### Crystals of space group P3m1 that contain germanium, calculated formation energy, transverse speed of sound and Young's modulus

Listed below are 13 crystals of space group P3m1 that contain germanium with their formation energy, transverse speed of sound and Young's modulus, as computed with PET-OMat-S in UPET.

```
crystal	formation energy (eV/atom)	transverse speed of sound (km/s)	Young's modulus (GPa)
Ge2Sn3Pb	0.1581	1.7	42
Si2Ge3Sn	0.0866	3.0	95
GeSn	0.0780	2.2	62
Ge15Pb	0.0598	2.5	83
SiGe2	0.0212	3.4	119
TiMoGe	0.0038	2.0	77
Mn2CoCuGeSn	-0.0026	1.9	77
Li18Si7Ge	-0.2599	4.2	70
Li18Si5Ge3	-0.2858	3.7	67
Li18Si3Ge5	-0.3119	3.4	66
YAl2SiGe	-0.3993	3.2	102
MgGeN2	-0.4270	4.1	180
ZrCo6Si4Ge2	-0.5170	4.0	286
```

- Ge2Sn3Pb has the highest formation energy in the table, 0.1581 eV/atom. The lowest value, -0.5170 eV/atom, belongs to ZrCo6Si4Ge2.
- A higher transverse speed of sound tends to accompany a lower formation energy, though not in every case.
- Si2Ge3Sn and Mn2CoCuGeSn are one exception. Si2Ge3Sn has the higher transverse speed of sound of the two, 3.0 km/s compared with 1.9 km/s, while its formation energy, 0.0866 eV/atom, is higher than that of Mn2CoCuGeSn, -0.0026 eV/atom.